Calculated effective electron mass and formation energy for a set of crystals that contain oxygen

For 20 crystals that contain oxygen, the effective electron mass and formation energy were computed with PBEsol in the unnamed plane-wave code. The table shows them.

```
crystal	structure	electron mass (mₑ)	formation energy (eV/atom)
SiSn2CO8	P3m1	0.4	-1.4481
HfZn2SiO6	R3	0.4	-2.4080
GeSn3O8	P-4m2	0.2	-1.6342
SiSn6O8	F-43m	0.4	-1.6146
Ba2SrSn3O9	P4/mmm	0.2	-2.2938
LaYTa2O8	C2	1.3	-3.3038
YGaCO	P6_3mc	0.6	-1.3894
LiCrSO	P3m1	0.8	-1.3344
Mg2GeO4	I-42d	0.4	-2.3306
AlBi3O6	Imm2	0.8	-1.5581
Na4SeSO8	F222	0.7	-1.6442
LaTaO4	P2/c	1.6	-3.2983
Si3SnO8	C2	0.7	-2.4663
LaSO	Cmce	0.6	-2.7067
ZnIn2SnO6	R3	0.2	-1.6015
Sr3CaTi2Pb2O12	P-4	0.4	-2.4733
YAlO3	I4/mcm	0.6	-3.3790
Na3LiC2O6	Cm	0.7	-1.7794
Sr2HfSnO6	Fm-3m	0.3	-2.8493
SiO2	Pbcn	0.4	-2.7317
```

The effective electron mass does not follow the formation energy in any clear way in this set. The formation energy is highest for LiCrSO (-1.3344 eV/atom) and lowest for YAlO3 (-3.3790 eV/atom). Of the crystals, 3 contain lanthanum. Their mean formation energy is -3.1029 eV/atom, that of the others -2.0551 eV/atom.